For 12 crystals of four elements, the table shows the maximum atomic spin moments. These were obtained from LDA+U calculations in VASP 6.6.1. Before these calculations, the structures were relaxed with PBE. Unlike the other columns, the mean atomic mass comes from the formula alone.

| crystal | structure | max. spin moment of an atom (μB) | mean atomic mass (u) |
|---|---|---|---|
| GdCdHgPt | F-43m | 6.942 | 166 |
| LaGdGe2Sn2 | I-4m2 | 6.966 | 113 |
| GdTaP2Cl2 | R-3m | 6.889 | 79 |
| La2AlFeO6 | R-3 | 4.315 | 46 |
| ZrCo2WO8 | Amm2 | 3.010 | 43 |
| ZrFe2WO8 | Amm2 | 4.220 | 43 |
| MnZnSO | P3m1 | 4.582 | 42 |
| MgMn3Cu2O8 | R-3m | 3.244 | 32 |
| MgTi2CoO6 | R3 | 2.687 | 27 |
| Na2MgMn3O8 | R-3m | 3.123 | 26 |
| Li2TiCoO4 | C2/m | 2.639 | 23 |
| LiFePO4 | R-3 | 3.713 | 23 |

The table shows a link between the two properties. A larger maximum atomic spin moment mostly comes with a higher mean atomic mass. LiFePO4 and ZrCo2WO8 go against this tendency. The maximum atomic spin moment of LiFePO4 is larger, 3.713 μB against 3.010 μB. Yet its mean atomic mass is lower, 23 u against 43 u. If only the 3 crystals that contain gadolinium are counted, the mean maximum atomic spin moment is 6.932 μB. The other crystals give a mean of 3.504 μB.

Whether each crystal can be made is not settled by such calculations. Some of them exist only on paper.